Results for crystals with the half-Heusler structure that contain platinum: phonon-limited electron mobility at 300 K and minimum direct gap

The table below holds the phonon-limited electron mobility at 300 K and minimum direct gap of 7 crystals with the half-Heusler structure that contain platinum, obtained from r2SCAN calculations performed in VASP. For the mobility, the bands were fitted to HSE06 in VASP, and the electron–phonon couplings come from a GGA in Quantum ESPRESSO.

| crystal | electron mobility at 300 K (cm²/(V s)) | minimum direct gap (eV) |
|---|---|---|
| NbGaPt | 1401.78 | 0.74 |
| TaAlPt | 1023.27 | 0.83 |
| NbInPt | 794.28 | 0.71 |
| TaGaPt | 541.89 | 1.27 |
| TiPtSi | 233.37 | 2.09 |
| TaTlPt | 125.81 | 1.25 |
| ZrPtGe | 65.28 | 2.16 |

Crystals with a larger minimum direct gap tend to have a lower phonon-limited electron mobility at 300 K. Compared with NbInPt, NbGaPt has a larger minimum direct gap, 0.74 eV against 0.71 eV, and nevertheless a higher phonon-limited electron mobility at 300 K, 1401.78 cm²/(V s) against 794.28 cm²/(V s).